The net spin moments per atom of crystals of four elements as calculated

This table holds calculated net spin moments per atom for 8 crystals of four elements. I ran the calculations in VASP 6.6.1 at the LAK level. Before the calculations, the crystal structures had been relaxed with PBEsol. The mean atomic mass in the table is not a calculated result. It follows from the formula.

| crystal | structure | net moment per atom (μB) | mean atomic mass (u) |
|---|---|---|---|
| Mg3FeSi2O8 | Pmc2_1 | 0.3 | 22.4 |
| La2AlFeO6 | C2/m | 0.5 | 45.7 |
| Cr2Co2SiGe | P-3m1 | 1.1 | 53.8 |
| TaFeSe2O2 | P2/m | 0.0 | 71.1 |
| MnInNiCu | P4/nmm | 1.1 | 73.0 |
| EuSiCO | P3m1 | 1.5 | 52.0 |
| Ba2SrIrO6 | Fm-3m | 0.3 | 65.0 |
| SrTiFe2O6 | R32 | 1.0 | 34.3 |

Sorting the crystals by mean atomic mass does not bring their net spin moment per atom into any recognisable order.